This table covers 8 zinc vacancies. It shows defect formation energy and maximum shift of a host atom. These were computed with PBEsol, using the unnamed code.

```
crystal,crystal structure,defect,defect formation energy (eV),max. shift of a host atom (Å)
Mg5ZnO6,Amm2,"Zn vacancy, cell of 47 atoms",4.9,0.192
Zn2CdO3,P6_3mc,"Zn vacancy (site 1 of 2), cell of 47 atoms",5.4,0.185
BaZnAsF,P4/nmm,"Zn vacancy, cell of 31 atoms",1.7,0.084
Mg2Zn5O7,R3m,"Zn vacancy (site 3 of 5), cell of 41 atoms",5.5,0.233
MgZn7O8,P3m1,"Zn vacancy (site 5 of 7), cell of 47 atoms",5.5,0.252
Mg3Zn3SeS5,P3m1,"Zn vacancy (site 2 of 3), cell of 47 atoms",4.3,0.172
MgZnO2,R-3m,"Zn vacancy, cell of 51 atoms",5.0,0.130
ScZn3GaO6,R3m,"Zn vacancy (site 3 of 3), cell of 32 atoms",5.7,0.326
```

Defect formation energy and maximum shift of a host atom tend to go together. Where the defect formation energy is higher, the maximum shift of a host atom is usually larger too. Compare the Zn vacancy in Zn2CdO3 with the Zn vacancy in Mg5ZnO6. The Zn vacancy in Zn2CdO3 has the higher defect formation energy: 5.4 eV against 4.9 eV. Its maximum shift of a host atom is smaller, though: 0.185 Å against 0.192 Å.

We treat neutral defects only. Atoms are exchanged with the pure elements.